## Calculated electron affinity, ionisation energy and band gap for films that contain germanium

This covers 11 films that contain germanium. For each one the table gives electron affinity, ionisation energy and band gap, calculated with r2SCAN+D3(BJ)-ATM in the unnamed code.

```
crystal           crystal structure             film  electron affinity (eV)  ionisation energy (eV)  band gap (eV)
Si2GeSnC2(11-20)               P3m1            5.3 Å                   4.521                     4.7           0.16
Cu2GeS3(010)                     Cc           11.3 Å                   4.392                     5.1           0.74
CdGeAs2(110)                  I-42d           12.6 Å                   4.371                     5.2           0.86
SiGe4Sn(11-20)                 P3m1  6.2 Å, H-capped                   3.173                     4.8           1.58
MgGeN2(100)                  Pna2_1           13.8 Å                   3.171                     5.0           1.82
GeO2(110)                    rutile           15.7 Å                   5.923                     8.1           2.23
SiGeN2O(001)                   P2_1           19.2 Å                   3.421                     6.7           3.28
Al2SiGeO7(010)                   Cm            7.8 Å                   4.026                     7.7           3.67
Ca2Ge3O8(110)                  C2/m           10.3 Å                   3.089                     6.8           3.76
SiGeO4(010)                  P2_1/c            8.7 Å                   5.015                     8.9           3.85
ThGeO4(001)                  I4_1/a            8.6 Å                   2.504                     7.0           4.53
```

If you sort by band gap, the ionisation energy mostly rises along with it. A larger band gap tends to mean a higher ionisation energy. It doesn't hold for every pair. Ca2Ge3O8(110) has a band gap of 3.76 eV and GeO2(110) one of 2.23 eV. Still, the ionisation energy of Ca2Ge3O8(110) (6.8 eV) is lower than that of GeO2(110) (8.1 eV). The 6 crystals that contain oxygen have a mean band gap of 3.55 eV. The others average 1.03 eV.